For 11 crystals of space group I4_1/a, the minimum direct gap, lattice parameter a and density given below were calculated with WC using SIESTA.

```
crystal  minimum direct gap (eV)  a (Å)  density (g/cm³)
Li4HN                      2.274   4.86             1.21
BiAsO4                     2.669   5.13             7.46
LaAsO4                     3.656   5.19             5.78
AgReO4                     1.983   5.31             7.32
Li4AsH                     1.343   5.35             1.91
NaReO4                     3.514   5.35             5.50
LaNbO4                     4.064   5.38             5.90
MgCu2O4                    0.584   5.39             5.29
WPbO4                      3.187   5.48             8.39
BaMoO4                     3.864   5.56             5.04
BaMoSe4                    0.489   6.55             4.98
```

BaMoSe4 has the largest lattice parameter a in the table, at 6.55 Å, and Li4HN the smallest, at 4.86 Å. The lattice parameter a of these crystals shows no clear dependence on their minimum direct gap.